For 10 crystals that contain oxygen, the table gives the minimum direct gaps. These are calculated values, obtained with HSE03 in the unnamed plane-wave code. The geometries used here come from an earlier relaxation with PBEsol, not with the method that produced the tabulated values. No calculation is behind the mean atomic mass. It is fixed by the composition given in the formula.

| crystal | minimum direct gap (eV) | mean atomic mass (u) |
|---|---|---|
| Mg3Zn2HgO6 (P3m1) | 1.06 | 41.7 |
| MgZnCdO3 (P3m1) | 1.80 | 41.7 |
| Ba2NbInO6 (P4/mmm) | 2.53 | 57.8 |
| Sr2ZrTiO6 (P4/mmm) | 3.47 | 41.0 |
| HfTiPb2O6 (Fm-3m) | 3.78 | 73.7 |
| Ba2HfTiO6 (Pmm2) | 3.96 | 59.7 |
| Mg3ZnO4 (Cmmm) | 5.06 | 25.3 |
| Mg5Zn2O7 (C2/m) | 5.06 | 26.0 |
| LaTaO4 (C2/c) | 5.52 | 64.0 |
| ZrO2 (I4_1/amd) | 5.56 | 41.1 |

Within this table, the mean atomic mass and the minimum direct gap look unrelated.